The following values of the elastic constant C13, elastic constant C12 and elastic constant C33 refer to 17 crystals of three elements and were obtained from PET-OMat-S calculations performed with UPET.

| crystal | structure | C13 (GPa) | C12 (GPa) | C33 (GPa) |
|---|---|---|---|---|
| TaNbO4 | I4_1md | 159.6 | 31.85 | 331 |
| W3MoO12 | P4/mmm | 33.1 | 35.09 | 571 |
| SrVP2 | I4/mmm | 47.1 | 38.95 | 137 |
| Cd2SbCl | R-3m | 27.2 | 44.19 | 43 |
| AlInTe3 | P6_3/mmc | 26.9 | 45.41 | 70 |
| Ga2TeN | R-3m | 48.0 | 55.98 | 41 |
| FeRuO3 | R3m | 50.1 | 57.76 | 133 |
| CdCu3S4 | P3m1 | 54.6 | 62.69 | 123 |
| HfTiN2 | P-3m1 | 160.7 | 94.66 | 505 |
| Mn3In2Co3 | P-4m2 | 97.4 | 106.93 | 132 |
| CaHfAu10 | P6/mmm | 81.5 | 110.97 | 158 |
| NbGaCo2 | P4/mmm | 152.2 | 139.48 | 249 |
| Ni2Cu2Ru | I4/mmm | 157.0 | 144.09 | 222 |
| Ti4MoN5 | R-3m | 224.0 | 175.19 | 422 |
| TaVN2 | P3m1 | 196.9 | 192.35 | 322 |
| TiIrO3 | R3c | 215.1 | 198.83 | 281 |
| Al3IrW | I4mm | 142.8 | 246.82 | 255 |

For most pairs of crystals in the table, the one with the higher elastic constant C13 also has the higher elastic constant C12. TaNbO4 and FeRuO3 illustrate that the relation is not strict: TaNbO4 has the higher elastic constant C13 of the two (159.6 GPa against 50.1 GPa), yet the lower elastic constant C12 (31.85 GPa against 57.76 GPa). The highest elastic constant C12 in the table belongs to Al3IrW (246.82 GPa), the lowest to TaNbO4 (31.85 GPa).